# Computed volume per atom and band gap of crystals of space group C2/m

This file holds volume per atom and band gap for 14 crystals of space group C2/m. The values come from PBE+D3(BJ) calculations run in the unnamed code. Note on mean atomic mass: it is derived from the formula alone.

```
crystal      mean atomic mass (u)  volume per atom (Å³)  band gap (eV)
Al2O3                          20                  9.47            4.6
TiO2                           27                 11.38            2.7
HgH4C4N2Cl2                    27                 13.36            2.3
NiO2                           30                 10.24            0.9
Ga2O3                          37                 10.77            2.1
HgC2S2N2                       45                 19.87            2.2
MoS2                           53                 18.30            0.0
WS2                            83                 17.43            0.9
NaI4                          106                 40.45            0.0
PbS                           120                 26.12            0.3
Sb                            122                 28.34            0.0
I                             127                 39.85            0.0
Cs                            133                120.89            0.0
Hg                            201                 25.43            0.0
```

Among these crystals, the volume per atom of Cs is largest, at 120.89 Å³. The volume per atom of Al2O3 is smallest, at 9.47 Å³. In most cases, the mean atomic mass is higher where the volume per atom is larger. This is a tendency, not a rule. Compare NaI4 and Hg. NaI4 has the larger volume per atom, 40.45 Å³ against 25.43 Å³. But its mean atomic mass is lower, 106 u against 201 u.